Crystals of two elements: calculated density, elastic constant C33 and shear modulus

The following table summarises the density, elastic constant C33 and shear modulus of 8 crystals of two elements, each calculated with PBE as implemented in GPAW 26.7.0.

| crystal | density (g/cm³) | C33 (GPa) | shear modulus (GPa) |
|---|---|---|---|
| Na3Sb (P6_3/mmc) | 2.7 | 47 | 12 |
| Si2Ge (I4_1/amd) | 3.3 | 137 | 58 |
| Si7Ge5 (P3m1) | 3.6 | 183 | 56 |
| Si3Ge7 (R3m) | 4.3 | 152 | 51 |
| InP (R-3m) | 4.6 | 131 | 30 |
| TaSi2 (I4/mmm) | 8.9 | 409 | 141 |
| TaGe (I4_1md) | 11.6 | 202 | 42 |
| NbRe2 (I4/mmm) | 16.2 | 456 | 132 |

The highest shear modulus in the table belongs to TaSi2, with 141 GPa, and the lowest shear modulus to Na3Sb, with 12 GPa. In most cases, a higher shear modulus goes together with a higher elastic constant C33. A comparison of Si2Ge with TaGe runs against this tendency: Si2Ge has a higher shear modulus (58 GPa against 42 GPa), and yet its elastic constant C33, 137 GPa, is lower than the 202 GPa of TaGe. With PBE, volumes tend to come out slightly larger than measured, which makes the densities slightly too low.